Below are calculated bulk modulus, Poisson's ratio, Young's modulus and minimum direct gap for 8 crystals that contain silicon. Method: PBEsol, program: unnamed code.

| crystal | structure | bulk modulus (GPa) | Poisson's ratio | Young's modulus (GPa) | minimum direct gap (eV) |
|---|---|---|---|---|---|
| CdAg2SiSe4 | I-42m | 58.3 | 0.38 | 42.6 | 0.3 |
| ZnCdSi2As4 | I-4 | 70.8 | 0.27 | 96.0 | 0.8 |
| Ba2SiO4 | Pnma | 78.4 | 0.31 | 88.3 | 4.9 |
| Ca2SiO4 | P2_1/c | 93.4 | 0.30 | 112.1 | 4.8 |
| Zn4SiGeO8 | I-4 | 130.3 | 0.36 | 111.3 | 2.4 |
| Ru2SiGe | P2_1 | 211.7 | 0.30 | 258.7 | 0.3 |
| HfSiO4 | Pmn2_1 | 244.1 | 0.28 | 324.7 | 2.9 |
| SiC5 | P-3m1 | 319.5 | 0.14 | 683.4 | 2.6 |

As a rule, though with exceptions, the Young's modulus is lower where the Poisson's ratio is higher. Compare Ru2SiGe and ZnCdSi2As4: Ru2SiGe has a Poisson's ratio of 0.30 and ZnCdSi2As4 one of 0.27, so Ru2SiGe has the higher Poisson's ratio. Its Young's modulus is higher, though: 258.7 GPa for Ru2SiGe, 96.0 GPa for ZnCdSi2As4. The highest Poisson's ratio belongs to CdAg2SiSe4 (0.38), the lowest to SiC5 (0.14).